Here are 10 crystals that contain tungsten, with their longitudinal speed of sound, elastic constant C11, elastic constant C13 and Young's modulus as calculated with SevenNet-l3i5 using SevenNet.

| crystal | structure | longitudinal speed of sound (km/s) | C11 (GPa) | C13 (GPa) | Young's modulus (GPa) |
|---|---|---|---|---|---|
| Ag3W | I4/mmm | 3.88 | 183.9 | 122.2 | 101 |
| Hf3W3Si2C4 | P3m1 | 5.06 | 296.8 | 179.7 | 200 |
| HfW2C3 | P-3m1 | 5.50 | 464.6 | 269.2 | 237 |
| HfWCN | P3m1 | 5.59 | 458.4 | 258.2 | 283 |
| WSiGe | I4mm | 5.60 | 300.9 | 94.5 | 247 |
| ZrAl6W | P4/mmm | 5.77 | 166.4 | 81.9 | 118 |
| VWCN | P3m1 | 6.87 | 553.2 | 117.3 | 415 |
| CrWCN | P3m1 | 6.94 | 738.1 | 126.8 | 337 |
| CrW3O12 | P4/mmm | 6.95 | 430.1 | 24.4 | 233 |
| W2MoO9 | P-3m1 | 7.86 | 357.7 | 173.7 | 284 |

By and large, the higher the elastic constant C11, the higher the Young's modulus. HfW2C3 and W2MoO9 go against this tendency. HfW2C3 has the higher elastic constant C11 (464.6 GPa against 357.7 GPa), yet its Young's modulus is lower than that of W2MoO9: 237 GPa compared with 284 GPa.